## Band gaps across crystals that contain oxygen

I ran AM05 calculations in ABINIT for 7 crystals that contain oxygen. The table gives their band gaps. The structures were not relaxed with the method used here. That step was done with PBEsol. The mean atomic mass was not calculated. It is read off from the formula of each crystal.

```
crystal           structure  mean atomic mass (u)  band gap (eV)
AgNbO3                 C2/m                  49.8          1.334
SnO2                 P3_121                  50.2          1.791
KTaO3      cubic perovskite                  53.6          2.151
Ba2NbBiO6              I4/m                  67.3          2.226
InH3O3               P6_3/m                  23.7          2.634
Si2SnO6                  C2                  30.1          3.415
LaLuO3                 P3m1                  72.4          4.082
```

I see no clear relation between band gap and mean atomic mass in this table. LaLuO3 has the largest band gap in the table, at 4.082 eV. AgNbO3 has the smallest, at 1.334 eV.